Here you will find 8 films with (11-20) faces with their band gap and ionisation energy, each value calculated using PBE as implemented in CP2K. The crystal structures were relaxed beforehand with PBEsol, a different method from the one used for the values here.

\begin{tabular}{lrrrr}
\hline
crystal & crystal structure & film & band gap (eV) & ionisation energy (eV) \\
\hline
YAlO3(11-20) & R-3c & 10.5 Å & 4.15 & 6.68 \\
Cd2TeSe(11-20) & P3m1 & 8.9 Å & 1.64 & 5.35 \\
Li2HCl(11-20) & R-3m & 5.0 Å & 3.43 & 5.20 \\
AlGaIn2N4(11-20) & R3m & 5.0 Å & 0.55 & 4.99 \\
Ga3SbAs2(11-20) & P3m1 & 8.2 Å & 0.83 & 4.75 \\
Si5Ge(11-20) & P3m1 & 7.8 Å, H-capped & 1.27 & 4.71 \\
Sn2TeSe(11-20) & R-3m & 4.3 Å & 1.01 & 4.68 \\
Sc3InN4(11-20) & R-3m & 8.0 Å & 0.52 & 3.70 \\
\hline
\end{tabular}

The ionisation energy mostly follows the band gap. Crystals whose band gap is larger generally show a higher ionisation energy. The trend does not hold for Si5Ge(11-20) compared with AlGaIn2N4(11-20). Although Si5Ge(11-20) has the larger band gap, 1.27 eV against 0.55 eV, its ionisation energy of 4.71 eV is lower than the 4.99 eV of AlGaIn2N4(11-20). At 6.68 eV, YAlO3(11-20) tops the table in ionisation energy, while Sc3InN4(11-20) sits at the bottom with 3.70 eV.